Point defects in crystals that contain aluminium: computed maximum shift of a host atom and maximum gap near the Fermi level

We look at 17 point defects in crystals that contain aluminium in this table. The maximum shift of a host atom and maximum gap near the Fermi level were calculated with PBEsol, using VASP.

| crystal | crystal structure | defect | max. shift of a host atom (Å) | max. gap near the Fermi level (eV) |
|---|---|---|---|---|
| AlIn3PN3 | Pm | P-on-In antisite (site 2 of 3), cell of 32 atoms | 0.923 | 0.29 |
| Sr2TaAlO6 | Fm-3m | Sr-on-Al antisite, cell of 40 atoms | 0.807 | 3.42 |
| Al2SbAs | C222 | Al vacancy (site 1 of 2), cell of 23 atoms | 0.550 | 0.73 |
| AlSb | zinc blende | O interstitial, cell of 55 atoms | 0.520 | 1.08 |
| GaAlSb2 | R3m | Sb vacancy (next to 3 Al and 1 Ga), cell of 27 atoms | 0.481 | 0.37 |
| AlGa2Sb3 | I-4m2 | Sb vacancy (next to 4 Ga), −1% biaxial strain in the (001) plane, cell of 29 atoms | 0.427 | 0.26 |
| Al3Ga2In3N8 | P3m1 | N vacancy (site 6 of 8), cell of 47 atoms | 0.298 | 0.61 |
| GaAl3As4 | Cm | Al vacancy (site 3 of 3), cell of 31 atoms | 0.276 | 1.13 |
| Al3InO6 | R-3 | In-on-Al antisite (site 2 of 2), cell of 30 atoms | 0.270 | 3.34 |
| Al4Ga2As5P | P3m1 | As-on-Ga antisite (site 1 of 2), cell of 36 atoms | 0.204 | 0.27 |
| AlIn2N3 | Imm2 | H interstitial, cell of 31 atoms | 0.174 | 0.49 |
| Al2Ga5InN8 | I-4m2 | Li interstitial, cell of 33 atoms | 0.133 | 1.69 |
| Zn2AlGa3O8 | R-3m | Al-on-Zn antisite, cell of 28 atoms | 0.132 | 2.69 |
| AlIn5N6 | R3 | N vacancy (site 4 of 4), cell of 23 atoms | 0.122 | 0.84 |
| GaAlP2 | P3m1 | P-on-Al antisite, cell of 36 atoms | 0.088 | 0.35 |
| Mg2AlIn3O8 | R-3m | In-on-Mg antisite, cell of 28 atoms | 0.081 | 1.55 |
| GaAlN2 | P3m1 | Al-on-Ga antisite (site 2 of 2), cell of 32 atoms | 0.052 | 2.86 |

The Sr-on-Al antisite in Sr2TaAlO6 has the largest maximum gap near the Fermi level in the table, at 3.42 eV. The Sb vacancy in AlGa2Sb3 has the smallest maximum gap near the Fermi level, at 0.26 eV. In this table, the maximum shift of a host atom and the maximum gap near the Fermi level show no clear relation. Among the crystals that contain oxygen, 4 in all, the mean maximum gap near the Fermi level is 2.75 eV. Among the others it is 0.84 eV.